## A table of longitudinal speed of sound, elastic constant C33 and density of states near the Fermi level for crystals of space group R-3m

This table lists the longitudinal speed of sound, elastic constant C33 and density of states near the Fermi level of 10 crystals of space group R-3m. All values were calculated with PBEsol in VASP 6.6.1.

| crystal | longitudinal speed of sound (km/s) | C33 (GPa) | DOS within 0.2 eV of the Fermi level (states/eV per atom) |
|---|---|---|---|
| MoB3 | 10.01 | 436.92 | 0.12 |
| Ti2CO | 9.10 | 409.05 | 0.41 |
| NbAlC2 | 8.72 | 445.25 | 0.19 |
| ZrVN2 | 8.54 | 468.52 | 0.49 |
| Ti2Ni3S2 | 6.13 | 287.35 | 0.92 |
| Mg | 5.99 | 67.64 | 0.39 |
| Sc2Ni3S2 | 5.70 | 170.12 | 0.45 |
| ZrTaSi2 | 5.37 | 177.09 | 0.58 |
| AgSbTe2 | 3.47 | 75.87 | 0.27 |
| AgBiTe2 | 3.20 | 75.23 | 0.18 |

Now compare elastic constant C33 and longitudinal speed of sound. Crystals with a higher elastic constant C33 mostly have a higher longitudinal speed of sound as well. This is a tendency, not a strict rule. Here is a case that breaks the rule. ZrVN2 has an elastic constant C33 of 468.52 GPa, MoB3 one of 436.92 GPa. So the elastic constant C33 is higher for ZrVN2. Its longitudinal speed of sound is 8.54 km/s, though, and that is lower than 10.01 km/s for MoB3. For MoB3 the longitudinal speed of sound is 10.01 km/s. No crystal in the table goes above that. For AgBiTe2 it is 3.20 km/s, and none goes below.